The table lists the volumes per atom of 11 crystals that contain sodium, calculated with SevenNet-0 in SevenNet. Only the mean atomic mass is taken from the formula. The calculations do not supply it.

```
crystal        structure  mean atomic mass (u)  volume per atom (Å³)
NaCrO2              C2/m                  26.7                 10.78
NaHO                Cmcm                  13.3                 11.26
Na6AsPO8             P23                  23.2                 13.98
NaBiO3              R-3c                  56.0                 14.00
NaYF4               R-3m                  31.3                 14.42
Na2CuGe2O6        P2_1/c                  31.9                 14.86
NaAgO       half-Heusler                  49.0                 15.45
Na4TaO4             I4/m                  37.4                 15.76
KNaO        half-Heusler                  26.0                 18.84
NaYSe2              R-3m                  67.5                 26.14
Na3ScI6            Fm-3m                  87.5                 41.79
```

- Crystals with a higher mean atomic mass mostly have a larger volume per atom.
- An exception: NaBiO3 has a higher mean atomic mass than KNaO (56.0 u against 26.0 u), and still its volume per atom of 14.00 Å³ is smaller than that of KNaO, 18.84 Å³.
- The volume per atom ranges from 10.78 Å³ for NaCrO2 to 41.79 Å³ for Na3ScI6.